Crystals of space group P3m1 that contain phosphorus and their computed lattice parameter a, formation energy and density

The table below lists 9 crystals of space group P3m1 that contain phosphorus together with their lattice parameter a, formation energy and density, all of which were calculated with optB86b-vdW in VASP 6.6.1.

| crystal | a (Å) | formation energy (eV/atom) | density (g/cm³) |
|---|---|---|---|
| Ga6SbAs3P2 | 4.0175 | −0.26 | 4.9 |
| TaWMoP3 | 3.2530 | −0.67 | 10.3 |
| GaIn2Sb2P | 4.3969 | −0.08 | 5.3 |
| Al6SbAs3P2 | 4.0267 | −0.45 | 3.4 |
| In6SbAs3P2 | 4.3274 | −0.13 | 5.2 |
| AlBSbP | 3.7740 | −0.09 | 4.0 |
| Al2PN | 3.4741 | −0.79 | 2.7 |
| AlGa3P4 | 3.8600 | −0.46 | 3.6 |
| AlGaSbP | 4.0957 | −0.28 | 4.2 |

Of all the crystals in the table, GaIn2Sb2P has the largest lattice parameter a, at 4.3969 Å, whereas TaWMoP3 has the smallest lattice parameter a, at 3.2530 Å. The table suggests that the formation energy follows the lattice parameter a in the same direction, so that a larger lattice parameter a generally goes along with a higher formation energy. Compare Al6SbAs3P2 with AlBSbP: Al6SbAs3P2 has the larger lattice parameter a, 4.0267 Å against 3.7740 Å, while its formation energy of −0.45 eV/atom is lower than the −0.09 eV/atom of AlBSbP. If we separate out the 6 crystals that contain antimony, their mean lattice parameter a is 4.1064 Å, while the others average 3.5290 Å. The sequence Al6SbAs3P2 4.0267 Å, Ga6SbAs3P2 4.0175 Å, In6SbAs3P2 4.3274 Å replaces a single element by the next one down its group, but the lattice parameter a does not change in one direction all the way.